**A comparison of maximum gap near the Fermi level and defect formation energy in lithium interstitials**

The table below lists the maximum gap near the Fermi level and defect formation energy of 9 lithium interstitials, calculated with PBEsol in VASP.

\begin{tabular}{lrrrr}
\hline
crystal & crystal structure & defect & max. gap near the Fermi level (eV) & defect formation energy (eV) \\
\hline
BaLiF3 & cubic perovskite & Li interstitial, cell of 41 atoms & 6.57 & 3.6 \\
K4NaCl5 & C2/m & Li interstitial, cell of 31 atoms & 4.93 & 1.5 \\
ZrO2 & P4\_2/nmc & Li interstitial, cell of 49 atoms & 3.95 & 1.5 \\
Sc2Ga2SiO8 & C2/m & Li interstitial, cell of 40 atoms & 3.46 & -0.3 \\
Ge2N2O & Cmc2\_1 & Li interstitial, cell of 31 atoms & 2.49 & -0.6 \\
ZrPtSi & half-Heusler & Li interstitial, cell of 25 atoms & 1.37 & 0.6 \\
Al5As3P2 & R3m & Li interstitial, cell of 41 atoms & 1.11 & 0.1 \\
InAlN2 & P3m1 & Li interstitial, cell of 37 atoms & 0.93 & 1.0 \\
ZnCdHg2S4 & Amm2 & Li interstitial, cell of 33 atoms & 0.29 & -0.8 \\
\hline
\end{tabular}

Among the crystals in the table, the Li interstitial in BaLiF3 has the largest maximum gap near the Fermi level, at 6.57 eV, and the Li interstitial in ZnCdHg2S4 has the smallest maximum gap near the Fermi level, at 0.29 eV. For most pairs of crystals in the table, the one with the higher defect formation energy also has the larger maximum gap near the Fermi level. The Li interstitial in InAlN2 and the Li interstitial in Sc2Ga2SiO8 go against this tendency. The Li interstitial in InAlN2 has the higher defect formation energy of the two (1.0 eV against -0.3 eV). Yet its maximum gap near the Fermi level is smaller: 0.93 eV against 3.46 eV. The defects are neutral, and their energies refer to atoms exchanged with the pure elements.